**Crystals that contain aluminium: density and volume per atom**

The table below lists the density and volume per atom of 14 crystals that contain aluminium, calculated with PET-MAD-S 1.6 in UPET. The column of mean atomic masses is derived from the formulas and is independent of the calculations.

| crystal | structure | density (g/cm³) | volume per atom (Å³) | mean atomic mass (u) |
|---|---|---|---|---|
| AlInSbAs | P3m1 | 4.859 | 28.92 | 85 |
| AlIn4As2P3 | Cm | 4.714 | 25.68 | 73 |
| Sr5Al9 | R-3m | 3.204 | 25.21 | 49 |
| AlGa3In2As6 | P31m | 5.135 | 24.67 | 76 |
| Al2Ga3As3P2 | Imm2 | 4.185 | 21.82 | 55 |
| AlAg5 | P2/m | 9.229 | 16.98 | 94 |
| Al7Pt3 | Im-3m | 7.586 | 16.95 | 77 |
| HfNbAlC | P-6m2 | 8.364 | 15.41 | 78 |
| AlGaF6 | P4/mmm | 3.507 | 12.47 | 26 |
| Al4C3 | R-3m | 2.962 | 11.53 | 21 |
| HfAlN2F | P-6m2 | 7.421 | 11.30 | 50 |
| Al3InN4 | C2/m | 5.574 | 9.38 | 31 |
| Al7InN8 | Cmmm | 4.869 | 8.86 | 26 |
| AlHO2 | Pnma | 3.384 | 7.36 | 15 |

The highest density in the set belongs to AlAg5 (9.229 g/cm³), and the lowest belongs to Al4C3 (2.962 g/cm³). Crystals with a higher mean atomic mass tend to have a higher density as well, though the trend is not strict. Not every pair follows it, however. For AlInSbAs the mean atomic mass is 85 u and for HfAlN2F it is 50 u, so AlInSbAs has the higher mean atomic mass, but its density of 4.859 g/cm³ is lower than the 7.421 g/cm³ found for HfAlN2F. AlInSbAs is less dense than HfAlN2F despite its heavier atoms, and the reason is the room each atom takes up: 28.92 Å³ against 11.30 Å³.